### Volume per atom, density and formation energy computed for crystals that contain barium

For this table I ran GPAW with PBEsol on 9 crystals that contain barium and took their volume per atom, density and formation energy from the output. I added the mean atomic mass for comparison, but it comes straight from the formula rather than from the calculations.

| crystal | structure | volume per atom (Å³) | density (g/cm³) | formation energy (eV/atom) | mean atomic mass (u) |
|---|---|---|---|---|---|
| BaLi4MgSi2 | Pmm2 | 20.70 | 2.46 | -0.198 | 31 |
| BaMgSi | P4/nmm | 27.38 | 3.83 | -0.423 | 63 |
| BaNbMnP2 | I-4m2 | 20.14 | 5.72 | -0.820 | 69 |
| BaSrPb2O6 | P4/mmm | 15.35 | 7.95 | -1.723 | 74 |
| BaBeSe2 | P3m1 | 28.64 | 4.41 | -0.872 | 76 |
| Ba2IrBiO6 | Fm-3m | 15.16 | 8.46 | -1.776 | 77 |
| BaSrGa2As2 | Pm | 26.67 | 5.34 | -0.723 | 86 |
| BaAl2AuGe | I4mm | 21.97 | 6.97 | -0.588 | 92 |
| BaPtAs | P2_13 | 25.26 | 8.92 | -0.980 | 136 |

I get the highest formation energy for BaLi4MgSi2 (-0.198 eV/atom) and the lowest formation energy for Ba2IrBiO6 (-1.776 eV/atom). As far as I can see, formation energy tends to drop as density rises in this set. An exception I noticed is BaAl2AuGe: its density of 6.97 g/cm³ is above the 4.41 g/cm³ of BaBeSe2, but its formation energy, -0.588 eV/atom, is higher than the -0.872 eV/atom I get for BaBeSe2.